Calculations with MACE-MPA-0+D3(BJ) in MACE supplied the volumes per atom of the 16 crystals of space group P6_3mc shown in the table. The mean atomic mass is determined by the formula and is independent of the calculations.

| crystal | volume per atom (Å³) | mean atomic mass (u) |
|---|---|---|
| Hg3AsSe4I | 29.3 | 124.4 |
| In4PN3 | 17.6 | 66.5 |
| GaIn3N4 | 14.6 | 58.8 |
| HfS2 | 21.8 | 80.9 |
| MoSeS | 18.8 | 69.0 |
| ZnCdSe2 | 25.7 | 83.9 |
| PtSeS | 20.3 | 102.0 |
| ZnS | 19.5 | 48.7 |
| BaMnO3 | 14.2 | 48.1 |
| SnC | 15.9 | 65.4 |
| GaSe | 24.7 | 74.3 |
| AlIn3N4 | 14.2 | 53.4 |
| ZnSe | 22.9 | 72.2 |
| ZnTe | 28.7 | 96.5 |
| CaCdGeP2 | 22.7 | 57.4 |
| ZrSeS | 23.8 | 67.4 |

The mean atomic mass and the volume per atom tend to rise together in this table. One departure from the trend concerns MoSeS and CaCdGeP2. The mean atomic mass is 69.0 u for MoSeS and 57.4 u for CaCdGeP2, while the volume per atom is 18.8 Å³ and 22.7 Å³ respectively, so the volume per atom of MoSeS is smaller. Another counterexample is PtSeS, whose mean atomic mass is higher than that of GaSe (102.0 u against 74.3 u), while its volume per atom, at 20.3 Å³, is smaller than the 24.7 Å³ of GaSe. In the series ZnS 19.5 Å³, ZnSe 22.9 Å³, ZnTe 28.7 Å³, where one element moves down its group of the periodic table, the volume per atom rises at each step.